# Computed lattice parameter c and shear modulus for crystals of space group Pmm2 that contain lead

Using UPET with PET-OMAD-S, we computed the lattice parameter c and shear modulus of 9 crystals of space group Pmm2 that contain lead, and the table reports the results.

\begin{tabular}{lrr}
\hline
crystal & c (Å) & shear modulus (GPa) \\
\hline
GeSn2Pb5 & 6.73 & 11.45 \\
CdAg5Pb2 & 5.74 & 17.79 \\
SiSnPbC & 5.77 & 29.36 \\
Si3Ge4Pb & 5.74 & 32.49 \\
GaCu6Pb & 4.64 & 34.88 \\
Si5Ge6Pb & 5.66 & 36.74 \\
Si3Ge3PbC & 5.48 & 40.75 \\
GePb6C5 & 5.49 & 42.36 \\
AlCu6Pb & 4.64 & 42.76 \\
\hline
\end{tabular}

Among these crystals, AlCu6Pb has the highest shear modulus, 42.76 GPa, and GeSn2Pb5 the lowest, 11.45 GPa. A higher shear modulus is mostly accompanied by a smaller lattice parameter c in this set, though not in every case. Compared with GaCu6Pb, GePb6C5 has a higher shear modulus (42.36 GPa versus 34.88 GPa) but a lattice parameter c that is larger (5.49 Å versus 4.64 Å), contrary to the general tendency.